# Calculated density and volume per atom of crystals of space group P-3m1

Using PW91 in GPAW, we obtained the density and volume per atom of 14 crystals of space group P-3m1. The table shows them. The mean atomic mass is not a calculated result. It follows from the formula.

```
crystal    density (g/cm³)  mean atomic mass (u)  volume per atom (Å³)
Ba2SrO3                5.6                 68.38                  20.4
CsLi3S2                1.8                 36.31                  33.9
BaMg2As2               4.1                 67.16                  27.4
In3Pt2                11.8                146.92                  20.7
SrAl2Si2               2.9                 39.55                  22.8
SiGe                   3.8                 50.36                  22.0
TiMoN2                 7.2                 42.96                   9.9
BaCd2As2               6.0                102.40                  28.2
CdPb2Se3               7.7                127.29                  27.5
Zr2CN                  6.9                 52.12                  12.5
ScAlCu2O4              4.7                 32.88                  11.6
Pt2Si3                 9.6                 94.88                  16.4
HgPb2Se3               8.5                141.98                  27.9
SiSn                   4.4                 73.40                  27.5
```

The density is highest for In3Pt2, at 11.8 g/cm³, and lowest for CsLi3S2, at 1.8 g/cm³. A trend links the two properties. When the density is higher, the mean atomic mass is usually higher as well.

An exception is TiMoN2. Its density of 7.2 g/cm³ is higher than the 4.4 g/cm³ of SiSn. Its mean atomic mass of 42.96 u is lower than the 73.40 u of SiSn. SiSn is less dense than TiMoN2 despite its heavier atoms. The reason is the room they take up: the volume per atom is 27.5 Å³, against 9.9 Å³ for TiMoN2.